Below are 9 crystals that contain gallium. For each one, VASP 6.6.1 calculations at the LDA level give the band gap and density shown.

```
crystal	structure	band gap (eV)	density (g/cm³)
LuYGaN3	P3m1	0.834	8.7
Al2GaNi9	P4/mmm	0.000	8.5
Y2Ga8Co	P4/mmm	0.000	7.1
Ga2SbN3	P3m1	0.000	6.6
AlGa2N3	Immm	1.356	6.5
ZnGa2O4	spinel	2.724	6.3
GaGeSbSe4	I-4m2	0.000	6.0
Ga3SbAsP	Imm2	0.295	5.3
Al4Ga4P3N5	I-42m	0.000	4.2
```

In this table the band gap does not follow the density in any clear way.